Computed band gaps for a set of crystals that contain oxygen

Using SIESTA 5.4.2, we computed the band gaps of 11 crystals that contain oxygen at the LDA level. The results are listed in the table. The crystal structures used in these calculations had been relaxed beforehand with PBE. Unlike the other columns, the mean atomic mass does not result from the calculations and is obtained from the formula alone.

```
crystal      structure  band gap (eV)  mean atomic mass (u)
SiO2            C222_1           5.64                 20.03
Al2O3              R-3           5.57                 20.39
Al3GaO6             Cm           3.52                 24.67
LiNbO3             R3c           3.38                 29.57
TiO2          P4_2/mnm           1.73                 26.62
Ba4TiSn3O12      Im-3m           1.60                 57.27
Ga3O4            Fd-3m           0.00                 39.02
NbRuO4            Cmmm           0.00                 43.00
MgCd2CuO4         P3m1           0.00                 47.08
ZnPt3O4          Pm-3n           0.00                 89.33
BaAl2SnO6       P4/mmm           0.00                 40.60
```

In general, the mean atomic mass decreases as the band gap increases, so that a larger band gap mostly goes with a lower mean atomic mass. This trend is not without exceptions. Ba4TiSn3O12 has a larger band gap than Ga3O4 (1.60 eV against 0.00 eV), yet its mean atomic mass is higher (57.27 u against 39.02 u).